In this table, 11 oxygen-doped crystals that contain nitrogen appear with their change in volume per atom, distance to the site's neighbours and substitution energy. None of the numbers were measured. All were calculated with PBEsol in Quantum ESPRESSO.

| crystal | crystal structure | defect | change in volume (%) | mean distance to neighbours (Å) | substitution energy (eV) |
|---|---|---|---|---|---|
| AlGa5N6 | Cm | O-doped, cell of 36 atoms | 1.188 | 2.007 | -0.59 |
| GaN | wurtzite | O-doped, −0.75% biaxial strain in the (0001) plane, cell of 36 atoms | 0.749 | 2.010 | -0.58 |
| InN | wurtzite | O-doped, cell of 36 atoms | 0.571 | 2.223 | -2.44 |
| GaInN2 | P3m1 | O-doped, +1% biaxial strain in the (0001) plane, cell of 36 atoms | 0.469 | 2.126 | -2.11 |
| HfTiN2 | P4/mmm | O-doped, cell of 32 atoms | 0.402 | 2.313 | -1.62 |
| TiN | I4/mmm | O-doped, −1% biaxial strain in the (001) plane, cell of 32 atoms | 0.251 | 2.184 | -1.50 |
| ZrHf3N4 | P4/mmm | O-doped, cell of 32 atoms | 0.017 | 2.311 | -1.10 |
| ZrTiN | Pmn2_1 | O-doped, cell of 24 atoms | -0.151 | 2.178 | -1.49 |
| YSc4N5 | R-3m | O-doped, cell of 30 atoms | -0.316 | 2.337 | -3.23 |
| YSc2N3 | P-3m1 | O-doped, cell of 24 atoms | -0.553 | 2.343 | -3.24 |
| CaGaN | P4/nmm | O-doped, cell of 24 atoms | -0.660 | 1.915 | -3.47 |

At the top end of the substitution energy range stands O-doped GaN with -0.58 eV. The bottom end is O-doped CaGaN with -3.47 eV. As a tendency, change in volume per atom and substitution energy rise together. Entries with a larger change in volume per atom generally show a higher substitution energy. For O-doped InN and O-doped ZrHf3N4 the tendency is reversed: change in volume per atom 0.571 % against 0.017 %, substitution energy -2.44 eV against -1.10 eV, so O-doped InN has the larger change in volume per atom but the lower substitution energy. In the comparison of O-doped GaInN2 with O-doped ZrTiN, the tendency breaks down as well. The change in volume per atom is larger for O-doped GaInN2 (0.469 %) than for O-doped ZrTiN (-0.151 %), but the substitution energy of O-doped GaInN2, -2.11 eV, is lower than the -1.49 eV found for O-doped ZrTiN. Defect energies refer to atoms exchanged with the pure elements, and every defect is neutral.